**Results for crystals that contain gallium: volumes per atom**

The following 15 crystals that contain gallium were calculated with SevenNet-l3i5 in SevenNet 0.13.0, and the table gives their volumes per atom. The mean atomic mass requires no calculation beyond the formula of each crystal.

```
crystal       structure  mean atomic mass (u)  volume per atom (Å³)
GaCu2Bi           P-6m2                 101.4                18.977
Ga2CuAgTe2S2         C2                  78.8                24.979
Ga2InAs2N          P3m1                  69.7                21.077
Al2Ga2InAs5       I-4m2                  68.3                24.935
Ga3InAs2P2           Cm                  67.0                23.600
Ga2FeCo            P2_1                  63.6                13.003
Mn3GaCo4         I4/mmm                  58.8                11.761
AlGaIn2P4           R3m                  56.3                23.539
AlGa2In2P5          R3m                  55.1                22.938
La2AlGaO6           R-3                  47.1                11.644
ScGaInN3           P3m1                  45.3                11.595
Y2ScGaN4         I4/mmm                  43.6                13.055
NbGaO4           P2_1/c                  37.8                10.346
Sc2AlGa3N6         C2/m                  34.2                10.208
AlGaB2P4           Pmm2                  30.3                16.491
```

- At the upper end of the volume per atom range is Ga2CuAgTe2S2 with 24.979 Å³. At the lower end is Sc2AlGa3N6 with 10.208 Å³.
- In general, the volume per atom is larger where the mean atomic mass is higher. The relation is a tendency, not a rule.
- A counterexample is GaCu2Bi against Ga3InAs2P2: its mean atomic mass is higher (101.4 u against 67.0 u), but its volume per atom of 18.977 Å³ is smaller than the 23.600 Å³ of Ga3InAs2P2.
- The same inconsistency appears for La2AlGaO6 relative to AlGaB2P4. La2AlGaO6 has the higher mean atomic mass (47.1 u vs. 30.3 u), whereas its volume per atom is smaller (11.644 Å³ vs. 16.491 Å³).